Mean nearest-neighbour distance, electronic permittivity, minimum optical phonon frequency and maximum zone-centre phonon frequency without LO shift in a set of crystals of three elements

The table lists 7 crystals of three elements. For each, it gives the mean nearest-neighbour distance, electronic permittivity, minimum optical phonon frequency and maximum zone-centre phonon frequency without LO shift. All values were calculated with PBEsol in VASP.

```
crystal   structure  mean nearest-neighbour distance (Å)  electronic relative permittivity  min. optical phonon at Γ (cm⁻¹)  max. phonon at Γ, no LO shift (cm⁻¹)
Cs2HgTe2       Pbam                               3.1224                             4.798                               15                                 204.0
ScNbO4        P-4m2                               2.0056                             6.863                             −140                                 658.8
HfSnO4         Pmmn                               2.0404                             5.228                              −69                                 695.2
ScNbF8         Amm2                               1.9478                             2.837                               70                                 718.9
Y2Hf2O7       Fd-3m                               2.1079                             4.569                               48                                 797.1
LiAsO3         R-3c                               1.7547                             3.886                              −28                                 881.3
TaSbO5         Pmmm                               1.9393                             5.005                             −111                                 982.0
```

A larger mean nearest-neighbour distance mostly goes with a lower maximum zone-centre phonon frequency without LO shift. The link is not strict. Not every pair fits. Y2Hf2O7 has the larger mean nearest-neighbour distance, 2.1079 Å compared with 2.0056 Å for ScNbO4. Its maximum zone-centre phonon frequency without LO shift, 797.1 cm⁻¹, is higher than the 658.8 cm⁻¹ of ScNbO4. The top value of the mean nearest-neighbour distance belongs to Cs2HgTe2: 3.1224 Å. The bottom value belongs to LiAsO3: 1.7547 Å. This table has a convention worth knowing. Imaginary frequencies appear as negative values. When one shows up, the structure is not stable in this form.